We report calculated formation energy and volume per atom for 15 crystals that contain oxygen. Calculations used SevenNet-0 in SevenNet 0.13.0.

```
crystal      structure  formation energy (eV/atom)  volume per atom (Å³)
Na3InO2           Pmmm                     -0.9910                17.822
Ca6Ge2SO         Fm-3m                     -1.2854                24.848
AlInCd2O5     P6_3/mmc                     -1.4683                14.079
MgAs2O6        P-42_1m                     -1.4788                10.168
Li8H6BrClO6         Pm                     -1.6382                11.963
Al2GaInO6        P-6m2                     -2.0470                11.178
Al2GeSnO6           R3                     -2.0726                10.495
NaNb2HO6            R3                     -2.0796                12.351
LaTaSn2O6        Fm-3m                     -2.0858                16.257
Nb2GaInO8           P2                     -2.2300                11.860
BaTiO2             R3m                     -2.2878                18.537
Al2CuO4         spinel                     -2.3189                 9.711
ZrSnO4          Pmn2_1                     -2.5149                12.983
ZrSi3O8          P-4m2                     -2.8842                20.390
HfSi2O6             C2                     -3.0109                16.741
```

The formation energy ranges from -3.0109 eV/atom for HfSi2O6 to -0.9910 eV/atom for Na3InO2. No clear relation between formation energy and volume per atom is apparent in this set. BaTiO2 and Al2CuO4 have nearly equal formation energy (-2.2878 eV/atom and -2.3189 eV/atom) but clearly different volume per atom (18.537 Å³ and 9.711 Å³).